A comparison of volume per atom and density among crystals that contain sulfur

Using PET-OMat-S calculations run in UPET, the volume per atom and density were determined for 16 crystals that contain sulfur. The results are shown below.

| crystal | structure | volume per atom (Å³) | density (g/cm³) |
|---|---|---|---|
| RbLaS2 | R-3m | 31.12 | 3.848 |
| Y4Bi2S3 | P-6m2 | 28.67 | 5.596 |
| MgCd5Se4S2 | P3m1 | 28.13 | 4.754 |
| CdS | P3m1 | 26.15 | 4.587 |
| MgCd3S4 | Amm2 | 25.36 | 4.009 |
| SiS2 | C222_1 | 24.77 | 2.060 |
| CdSnPbS3 | P3m1 | 24.23 | 6.106 |
| In2CuAgS4 | I-4 | 23.40 | 4.696 |
| Cu2BiS3 | P2_1/c | 22.11 | 5.412 |
| Zn2SeS | P6_3mc | 21.89 | 4.585 |
| MgZnS2 | Cm | 21.65 | 2.949 |
| NaCrWS4 | P2/m | 20.25 | 4.535 |
| Zn4PbS5 | I4/mmm | 19.15 | 5.454 |
| LiZrS2 | R3m | 18.20 | 3.703 |
| HfS | WC type | 17.13 | 10.204 |
| CaSO4 | Cmcm | 13.22 | 2.850 |

No clear relation between the volume per atom and the density is apparent in this table. Density follows directly from two quantities: the mean atomic mass and the volume per atom. Dividing the first, in u, by the second, in Å³, and multiplying by 1.6605 yields the density in g/cm³. Taking the 4 crystals that contain cadmium as one group, their mean volume per atom comes to 25.97 Å³, against 21.80 Å³ for all other crystals in the table. The volume per atom ranges from 13.22 Å³ for CaSO4 to 31.12 Å³ for RbLaS2.